Below are the minimum direct gaps of 14 crystals that contain silicon. The calculations used PBE0@PBE as implemented in GPAW 26.7.0. The crystal structures were relaxed with PBE before these calculations. The mean atomic mass is not a calculated result. It follows directly from the formula.

```
crystal,structure,mean atomic mass (u),minimum direct gap (eV)
SiSnCO6,P2,28,5.2
ZnSiN2,P3m1,30,2.8
K4Na4SiGe3As8,C2,55,2.1
Zn3SiO5,P4/nmm,34,4.2
LaNbSi2O8,I-4m2,35,5.1
HfSi2PbO8,Pmmm,47,2.7
SiO2,C2,20,8.2
SiO2,P4_32_12,20,8.0
Si3Sn,Pmn2_1,51,1.4
SiGe3O8,Immm,31,4.5
Si4GeSnN8,Pm,30,4.9
Mg2SiSnN4,C2,31,4.0
ZrSiO4,P2/c,31,6.6
SnSiO4,P-3m1,35,4.3
```

Crystals with a larger minimum direct gap mostly have a lower mean atomic mass. LaNbSi2O8 and ZnSiN2 run counter to this tendency. The minimum direct gap of LaNbSi2O8 (5.1 eV) exceeds that of ZnSiN2 (2.8 eV), whereas the mean atomic mass of LaNbSi2O8 (35 u) is higher than that of ZnSiN2 (30 u). The 9 crystals that contain oxygen have a mean minimum direct gap of 5.4 eV, the others a mean of 3.0 eV.